# Computed outward shift of the neighbours and defect formation energy across copper vacancies

The table lists the outward shift of the neighbours and defect formation energy of 15 copper vacancies, calculated with PET-OMAD-S in UPET 0.3.1.

```
crystal    crystal structure                                      defect  mean outward shift of neighbours (Å)  defect formation energy (eV)
ZnCu7                   P2/m  Cu vacancy (site 4 of 5), cell of 31 atoms                                   0.0                         1.063
Al5Cu                  P-3m1                Cu vacancy, cell of 47 atoms                                   0.0                         0.651
YAl8Cu4               I4/mmm                Cu vacancy, cell of 25 atoms                                   0.0                         1.021
Al3Cu2                  Immm                Cu vacancy, cell of 34 atoms                                   0.0                         0.525
LaCu5                 P6/mmm  Cu vacancy (6-fold site), cell of 35 atoms                                   0.0                         0.554
Mg3Cu5                  C222  Cu vacancy (site 2 of 4), cell of 31 atoms                                   0.0                         0.647
TiAl2Cu               P4/mmm                Cu vacancy, cell of 31 atoms                                   0.0                         0.478
CuSnPF                P4/mmm                Cu vacancy, cell of 31 atoms                                   0.1                        −0.208
La4Cu3Bi8              P-4m2  Cu vacancy (site 1 of 3), cell of 29 atoms                                  −0.1                        −0.029
GaCu6Sn                P-6m2  Cu vacancy (site 2 of 2), cell of 23 atoms                                   0.0                         0.491
Ga2Cu                 P4/mmm                Cu vacancy, cell of 23 atoms                                  −0.1                         0.129
CuScO2                  R-3m                Cu vacancy, cell of 27 atoms                                   0.0                         0.840
Cu3Ag             Cu3Au type                Cu vacancy, cell of 31 atoms                                   0.0                         1.043
SrCu2Ge2              I4/mmm                Cu vacancy, cell of 24 atoms                                   0.0                         0.849
AlCu6Sn                 Pmm2  Cu vacancy (site 1 of 4), cell of 31 atoms                                   0.0                         0.670
```

No consistent relation between the defect formation energy and the outward shift of the neighbours is apparent here. The highest defect formation energy in the table belongs to the Cu vacancy in ZnCu7, at 1.063 eV. The lowest defect formation energy belongs to the Cu vacancy in CuSnPF, at −0.208 eV. The defects considered are neutral. Their energies are given relative to the pure elements as the source and sink of atoms.